Listed are 6 crystals of three elements with their net spin moment per atom, formation energy and volume per atom, as calculated with PBE+U in VASP. The mean atomic mass is not a calculated result but follows from the chemical formula.

```
crystal           mean atomic mass (u)  net moment per atom (μB)  formation energy (eV/atom)  volume per atom (Å³)
EuIn4Pd (Cmcm)                  119.61                      0.00                      −0.469                 25.07
FeSbO4 (I4_1md)                  40.27                      0.00                      −1.836                 11.47
NaVO3 (C2/c)                     24.39                      0.00                      −2.384                 15.03
BaGdBr5 (C2/c)                   99.16                      1.00                      −2.381                 31.57
Gd2Ni4Si5 (Cmcm)                 62.70                      1.33                      −0.630                 15.53
Gd3Ga2Rh2 (Pbcm)                116.72                      3.10                      −0.758                 21.82
```

Among these crystals the formation energy is highest for EuIn4Pd (−0.469 eV/atom) and lowest for NaVO3 (−2.384 eV/atom). A higher formation energy tends to go with a higher mean atomic mass. FeSbO4 departs from this: its formation energy is higher than that of BaGdBr5 (−1.836 eV/atom against −2.381 eV/atom), yet its mean atomic mass is lower (40.27 u against 99.16 u).